### Worked example: change in volume per atom and distance to the site's neighbours for point defects in crystals that contain selenium

The table lists 12 point defects in crystals that contain selenium together with their change in volume per atom and distance to the site's neighbours. All values were calculated with PET-MAD-S 1.6+D3(BJ) in UPET.

\begin{tabular}{lrrrr}
\hline
crystal & crystal structure & defect & change in volume (\%) & mean distance to neighbours (Å) \\
\hline
GaIn3Se4 & Pm & 8.33\% Sn & 0.153 & 2.6413 \\
HfSe2 & CdI2 type & 5.56\% In & 0.314 & 2.7369 \\
Hf3SeS5 & P3m1 & 5\% Bi & 1.572 & 3.0257 \\
WSeS & P-6m2 & Cl-doped, cell of 24 atoms & 0.631 & 2.5070 \\
ZrTiSe2S2 & P3m1 & Br-doped, −3\% biaxial strain in the (0001) plane, cell of 24 atoms & 0.650 & 2.7323 \\
ZnSe & I-4m2 & P-doped, −1\% biaxial strain in the (001) plane, cell of 32 atoms & -0.393 & 2.2934 \\
ZrHf3Se4S4 & P3m1 & Cl-doped, cell of 36 atoms & 0.185 & 2.7098 \\
W3SeS5 & Cm & Ta-doped, cell of 27 atoms & 0.712 & 2.4625 \\
Mo4Se3S5 & P3m1 & 20\% As & 1.365 & 2.5977 \\
Cu3PSe4 & I-42m & Ge-doped, cell of 32 atoms & 0.821 & 2.3728 \\
Zr2HfSe4S2 & P3m1 & As-doped, cell of 36 atoms & -0.937 & 2.6470 \\
GaInSe2 & Pm & Cd-doped, cell of 32 atoms & 1.003 & 2.6612 \\
\hline
\end{tabular}

The distance to the site's neighbours ranges from 2.2934 Å for P-doped ZnSe to 3.0257 Å for Hf3SeS5 with 5% Bi. So Hf3SeS5 with 5% Bi has the largest value, and P-doped ZnSe has the smallest. Now we compare the change in volume per atom with the distance to the site's neighbours. In this table, no clear relation between them can be seen. We now average the distance to the site's neighbours over two groups. For the 4 crystals that contain hafnium, the mean is 2.7798 Å. For all others it is 2.5335 Å.